Below are the elastic constant C44, elastic constant C11 and mean nearest-neighbour distance for 8 crystals of two elements. All values come from vdW-DF-cx calculations that I ran in SIESTA.

\begin{tabular}{lrrr}
\hline
crystal & C44 (GPa) & C11 (GPa) & mean nearest-neighbour distance (Å) \\
\hline
NbIr3 (Cu3Au type) & 275 & 567.72 & 2.75 \\
TiN (rock salt) & 168 & 629.12 & 2.11 \\
YPt3 (Cu3Au type) & 108 & 278.13 & 2.88 \\
Rh2Sb (antifluorite) & 42 & 232.34 & 2.61 \\
NaF (rock salt) & 26 & 90.52 & 2.36 \\
NbS2 (CdI2 type) & 25 & 173.29 & 2.48 \\
GeSe2 (CdI2 type) & 14 & 113.09 & 2.61 \\
SnTe (rock salt) & 13 & 130.37 & 3.18 \\
\hline
\end{tabular}

The mean nearest-neighbour distance ranges from 2.11 Å for TiN to 3.18 Å for SnTe. Knowing the mean nearest-neighbour distance of a crystal in this set tells me little about its elastic constant C44.